## Calculated surface energy, density of states near the Fermi level and work function of films with (10-10) faces that contain yttrium

The table lists surface energy, density of states near the Fermi level and work function for 6 films with (10-10) faces that contain yttrium, calculated with r2SCAN in the unnamed plane-wave code.

| crystal | crystal structure | film | surface energy (J/m²) | DOS within 0.2 eV of the Fermi level (states/eV per atom) | work function (eV) |
|---|---|---|---|---|---|
| YTaC2(10-10) | R-3m | 5.6 Å | 3.1 | 0.5 | 3.9 |
| YZrN2(10-10) | R-3m | 9.5 Å | 2.6 | 0.3 | 3.7 |
| Y2CO(10-10) | R-3m | 6.0 Å | 2.2 | 0.4 | 3.5 |
| YGaPt2(10-10) | P6_3/mmc | 11.3 Å | 1.8 | 0.5 | 3.7 |
| YMgAg(10-10) | P-62m | 19.6 Å | 1.2 | 0.9 | 3.2 |
| Y(10-10) | hcp | 15.6 Å | 1.0 | 1.8 | 3.4 |

At the top in surface energy stands YTaC2(10-10) with 3.1 J/m², at the bottom Y(10-10) with 1.0 J/m². Crystals with a larger work function tend to have a higher surface energy as well. Compare YGaPt2(10-10) with Y2CO(10-10): the work function of YGaPt2(10-10) is larger at 3.7 eV (against 3.5 eV), but its surface energy of 1.8 J/m² is lower than the 2.2 J/m² of Y2CO(10-10).